Below are the elastic constant C13, longitudinal speed of sound and shear modulus for 14 crystals that contain titanium. I obtained every value from PET-OMat-S calculations run in UPET.

| crystal | structure | C13 (GPa) | longitudinal speed of sound (km/s) | shear modulus (GPa) |
|---|---|---|---|---|
| Ti4CN2 | I4/mmm | 116.2 | 8.90 | 131.6 |
| Ti4WCN4 | P3m1 | 110.9 | 7.99 | 150.3 |
| TiMoN2 | R-3m | 276.0 | 7.79 | 95.1 |
| ZrTiNb2N4 | R3m | 218.7 | 7.56 | 113.8 |
| Ti6SeS5 | P-6m2 | 104.9 | 7.39 | 96.9 |
| Ti5Al10Rh | P4mm | 77.9 | 7.10 | 68.5 |
| Hf2Ti2C3N | R-3m | 124.2 | 7.06 | 170.2 |
| TiTaCrN3 | P-3m1 | 192.4 | 6.61 | 115.9 |
| TiNbAl2Ru4 | R-3m | 148.9 | 6.32 | 96.8 |
| TiNbCo4 | R-3m | 116.3 | 6.29 | 103.0 |
| TiTaNb2Ni8 | R3m | 130.1 | 5.73 | 87.1 |
| TiAlCoIr | P4mm | 161.0 | 5.36 | 76.6 |
| TiCr2Ga5 | I4/mmm | 53.6 | 4.50 | 52.6 |
| TiAgRuW | P4mm | 134.5 | 4.49 | 59.6 |

As far as I can see, the shear modulus tends to follow the longitudinal speed of sound: where the longitudinal speed of sound is higher, the shear modulus is usually higher too. The trend does not hold for TiMoN2 and TiTaCrN3. Although the longitudinal speed of sound of TiMoN2 is higher (7.79 km/s compared with 6.61 km/s), its shear modulus of 95.1 GPa is lower than the 115.9 GPa of TiTaCrN3. I compared Ti5Al10Rh and Hf2Ti2C3N, whose longitudinal speed of sound is almost the same at 7.10 km/s and 7.06 km/s. Their shear modulus, however, is clearly different, 68.5 GPa for the first and 170.2 GPa for the second.